This table holds calculated volume per atom and density for 11 crystals that contain cadmium. The method is PET-OMat-S, and the program is UPET. Mean atomic mass comes straight from the formula, not from the calculations.

```
crystal             volume per atom (Å³)  density (g/cm³)  mean atomic mass (u)
BeCdHgSe3 (P3m1)                  25.723            6.013                    93
Zn2CdHgSe4 (P-42m)                26.820            5.879                    95
MgCdTe2 (P4/mmm)                  27.914            5.829                    98
CdTiO3 (R-3)                      12.284            5.631                    42
CdHgAsCl (P3m1)                   31.588            5.564                   106
Cd4Te3Se (P-43m)                  34.697            5.452                   114
Zn4Cd4Te5Se3 (Pm)                 30.383            5.418                    99
CdAgAsS3 (Cc)                     23.631            4.584                    65
CsRbCd2Br6 (Fm-3m)                35.183            4.354                    92
Be4CdSe3S2 (I-4m2)                18.179            4.106                    45
ScAlCdTe2S2 (C2)                  30.657            3.897                    72
```

The volume per atom ranges from 12.284 Å³ for CdTiO3 up to 35.183 Å³ for CsRbCd2Br6. Crystals with a larger volume per atom mostly have a higher mean atomic mass too. CsRbCd2Br6 and Zn4Cd4Te5Se3 go against this. CsRbCd2Br6 has the larger volume per atom, 35.183 Å³ to 30.383 Å³, while its mean atomic mass of 92 u is lower than the 99 u of Zn4Cd4Te5Se3. The 4 crystals that contain tellurium have a mean volume per atom of 30.913 Å³. The others average 24.773 Å³.